## Band gap, volume per atom and maximum zone-centre phonon frequency without LO shift of crystals that contain fluorine

The values of band gap, volume per atom and maximum zone-centre phonon frequency without LO shift below were calculated, not measured. They cover 13 crystals that contain fluorine and were obtained with PBE+D3(BJ) in VASP.

| crystal | structure | band gap (eV) | volume per atom (Å³) | max. phonon at Γ, no LO shift (cm⁻¹) |
|---|---|---|---|---|
| BiTeF | P6_3mc | 0.988 | 26.69 | 212.9 |
| TiBr2F2 | Cmmm | 0.541 | 24.54 | 420.5 |
| SrBiS2F | P4/nmm | 0.858 | 22.57 | 371.4 |
| LuAgPF | R3m | 0.444 | 16.38 | 301.3 |
| MoAsF | R3m | 1.068 | 16.00 | 435.2 |
| LuAgNF | R3m | 0.578 | 14.95 | 486.5 |
| Ti2BrN2F | Pmm2 | 0.597 | 14.82 | 639.5 |
| LiBiNF | R3m | 1.448 | 14.42 | 491.5 |
| AgAsNF | R3m | 0.816 | 13.49 | 544.9 |
| LiAsNF | R3m | 1.459 | 12.15 | 613.8 |
| AlCuF4 | Cmmm | 0.586 | 12.13 | 634.1 |
| MgF2 | CdI2 type | 6.796 | 11.99 | 403.1 |
| AlOF | Pmmn | 5.585 | 10.14 | 825.6 |

The highest maximum zone-centre phonon frequency without LO shift belongs to AlOF. The lowest belongs to BiTeF. The volume per atom and the maximum zone-centre phonon frequency without LO shift tend to move in opposite directions. One exception involves Ti2BrN2F and MgF2. Of the two, Ti2BrN2F has the larger volume per atom, 14.82 Å³ to 11.99 Å³. Its maximum zone-centre phonon frequency without LO shift, at 639.5 cm⁻¹, is higher than the 403.1 cm⁻¹ of MgF2.